## Calculated change in volume per atom and distance to the site's neighbours of point defects in crystals that contain ruthenium

This table collects calculated change in volume per atom and distance to the site's neighbours for 8 point defects in crystals that contain ruthenium, obtained with r2SCAN+D3(BJ)-ATM in the unnamed code.

| crystal | crystal structure | defect | change in volume (%) | mean distance to neighbours (Å) |
|---|---|---|---|---|
| BaRuO3 | P6_3/mmc | P-doped, cell of 30 atoms | 4.27 | 2.06 |
| Ba2LaRuO6 | P-1 | Se-doped, cell of 40 atoms | 3.60 | 2.39 |
| RuPSe | P2_1/c | 12.5% Te | 3.41 | 2.53 |
| RuP3 | P-1 | Sn-doped, cell of 48 atoms | 1.70 | 2.44 |
| NbRu3 | Cu3Au type | 25% Zr | 1.46 | 2.80 |
| RuSi | P2_12_12_1 | Al-doped, +1.5% biaxial strain in the (001) plane, cell of 32 atoms | 0.07 | 2.72 |
| Ta4Ru3W | I4/mmm | Nb-doped, cell of 32 atoms | 0.02 | 2.76 |
| RuO2 | P4_2/mnm | Ge-doped, cell of 24 atoms | -1.06 | 1.91 |

Across the table, knowing the change in volume per atom of a crystal says little about its distance to the site's neighbours.